### Calculated bulk modulus, shear modulus, formation energy and density for crystals of four elements

So what's in the table: 11 crystals of four elements, with bulk modulus, shear modulus, formation energy and density for each, worked out using SevenNet-l3i5+D3(BJ) in SevenNet.

| crystal | structure | bulk modulus (GPa) | shear modulus (GPa) | formation energy (eV/atom) | density (g/cm³) |
|---|---|---|---|---|---|
| ScAl2GaO6 | P-3m1 | 208 | 96 | -2.899 | 4.36 |
| YBe2N2Cl | P-6m2 | 140 | 52 | -1.092 | 4.07 |
| CeZrS2O2 | R3m | 47 | 17 | -2.522 | 4.73 |
| HgSbAsO6 | P312 | 115 | 36 | -1.144 | 7.16 |
| Na4Li2CdBr8 | I4/mmm | 22 | 12 | -1.619 | 3.74 |
| Sb6Te6Se2S | Cm | 46 | 16 | -0.180 | 6.46 |
| Y2ScInO6 | R3 | 149 | 61 | -3.108 | 5.38 |
| Sc2TaNbO8 | Cmmm | 199 | 83 | -3.091 | 5.64 |
| MgHfTiO5 | C2/m | 156 | 63 | -3.185 | 5.56 |
| Y2HfTiO7 | Imma | 186 | 93 | -3.509 | 6.28 |
| Cd2GeSnO6 | R3 | 163 | 72 | -1.457 | 7.31 |

If you try to line up shear modulus against density here, no pattern really shows up.